This page collects 9 crystals that contain magnesium together with their mean nearest-neighbour distance, band gap, density and refractive index, which we calculated with PBE using the unnamed plane-wave code.

```
crystal            mean nearest-neighbour distance (Å)  band gap (eV)  density (g/cm³)  long-wavelength refractive index
MgF2 (fluorite)                                   2.16            6.2              3.3                               1.5
MgO (wurtzite)                                    1.99            3.4              2.7                               1.7
SrMgH4 (Cmc2_1)                                   2.01            2.7              2.6                               2.0
Mg2SiSnN4 (I-4)                                   1.90            2.0              4.2                               2.3
Mg6Te2SeS3 (P31m)                                 2.54            2.0              2.9                               2.2
MgCdSeS (P3m1)                                    2.55            1.4              3.9                               2.3
Mg3TeS2 (P3m1)                                    2.52            1.3              2.8                               2.2
MgCdSe2 (P3m1)                                    2.62            1.3              4.3                               2.4
Mg2ZrTiS6 (R3)                                    2.48            1.1              3.1                               3.1
```

- Looking at the refractive index, the values span from 1.5 for MgF2 to 3.1 for Mg2ZrTiS6.
- As a rule of thumb for this table, a larger band gap goes along with a lower refractive index, though not in every case.
- One exception to this is Mg2SiSnN4, which has a larger band gap than Mg3TeS2 (2.0 eV against 1.3 eV), yet its refractive index of 2.3 is higher than the 2.2 of Mg3TeS2.
- For the 4 crystals that contain sulfur, the refractive index averages 2.5, whereas the other crystals come to 2.0 on average.